# Computed volume per atom, formation energy and maximum zone-centre phonon frequency without LO shift across a set of crystals of space group P4/mmm

Using SevenNet, the volume per atom, formation energy and maximum zone-centre phonon frequency without LO shift of the 14 crystals of space group P4/mmm collected in this table were computed with SevenNet-0.

```
crystal        volume per atom (Å³)  formation energy (eV/atom)  max. phonon at Γ, no LO shift (cm⁻¹)
SrCa                          48.35                       0.015                                113.77
SrCa6Ge                       37.12                      −0.116                                169.49
Zn2TeSe                       21.70                      −0.285                                142.38
K2GaAuI6                      39.56                      −0.842                                118.17
Al2NiRh                       12.95                      −0.878                                372.37
MgPb3O4                       17.56                      −1.314                                610.30
ZrSiGe2O6                     12.22                      −1.784                                960.65
ZrSn3O6                       14.35                      −1.804                                737.77
SrCaGe2O6                     11.19                      −2.222                                694.78
KHf2AlO6                      13.39                      −2.502                                802.54
Ba3ZrSn2O9                    14.94                      −2.583                                672.04
Ba2NaLaTi4O12                 12.54                      −3.087                                781.44
Sr2HfTaO6                     13.85                      −3.129                                648.09
LaLuAl2O6                     10.49                      −3.252                                853.20
```

There is a general tendency for the maximum zone-centre phonon frequency without LO shift to be lower where the volume per atom is larger. This does not hold for ZrSn3O6 compared with Al2NiRh. With a larger volume per atom, 14.35 Å³ versus 12.95 Å³, ZrSn3O6 nonetheless has a higher maximum zone-centre phonon frequency without LO shift, 737.77 cm⁻¹ versus 372.37 cm⁻¹. On average, crystals that contain oxygen (9 of them) show a volume per atom of 13.39 Å³, and the others one of 31.94 Å³.